### Crystals that contain titanium: computed formation energy and mean nearest-neighbour distance

We look at 7 crystals that contain titanium in this table. The formation energy and mean nearest-neighbour distance were calculated with optPBE-vdW, using VASP. The mean atomic mass is listed for comparison. It is worked out from the formula alone.

```
crystal      structure  formation energy (eV/atom)  mean atomic mass (u)  mean nearest-neighbour distance (Å)
TiTaCu          P4/nmm                      -0.076                    97                               2.7146
TiPtSiGe        Pmn2_1                      -0.423                    86                               2.5429
TiTa2AlC2     P6_3/mmc                      -0.740                    77                               2.2877
Ti2TaSi4Ge2       C222                      -0.360                    59                               2.5910
Ti2MoSi4Ge2       C222                      -0.351                    50                               2.5738
TiAlMo2C2     P6_3/mmc                      -0.532                    48                               2.2450
TiNb2AlC2     P6_3/mmc                      -0.743                    47                               2.2918
```

The formation energy spans a range from -0.743 eV/atom for TiNb2AlC2 to -0.076 eV/atom for TiTaCu. Compare the formation energy with the mean nearest-neighbour distance. On the whole, a higher formation energy comes with a larger mean nearest-neighbour distance. Take TiAlMo2C2 and TiNb2AlC2. The formation energy of TiAlMo2C2 is higher, -0.532 eV/atom against -0.743 eV/atom. But its mean nearest-neighbour distance is smaller, 2.2450 Å against 2.2918 Å. The 3 crystals that contain carbon have a mean formation energy of -0.672 eV/atom. For the others the mean is -0.302 eV/atom.